### Calculated values of volume per atom and density for crystals that contain copper

I ran SevenNet-0 calculations in SevenNet for 9 crystals that contain copper, and the table gives the volume per atom and density that came out of them. I did not calculate the mean atomic mass. It comes directly from the chemical formula.

```
crystal      structure  mean atomic mass (u)  volume per atom (Å³)  density (g/cm³)
CuSe          P4_2/mmc                    71                  21.7             5.45
ZnCuO2           I-42d                    40                  12.1             5.52
Cu4SiGeTe6          Cm                    93                  27.1             5.73
Lu2CuS4         I4/mmm                    77                  19.6             6.56
TlCuSe2          I-42d                   106                  26.6             6.65
Co5Cu3            R-3m                    61                  11.4             8.84
CoCu2           I4/mmm                    62                  11.5             8.95
Ni3Cu       Cu3Au type                    60                  11.0             9.05
Co2CuRu           Imm2                    71                  12.1             9.70
```

Crystals with a higher mean atomic mass mostly have a larger volume per atom as well. The tendency does not hold for Co5Cu3 and ZnCuO2. The mean atomic mass of Co5Cu3 is 61 u and that of ZnCuO2 is 40 u, but the volume per atom of Co5Cu3, 11.4 Å³, is smaller than the 12.1 Å³ of ZnCuO2. If I take the 3 crystals that contain cobalt, their volumes per atom average 11.7 Å³. For the rest of the table the average is 19.7 Å³.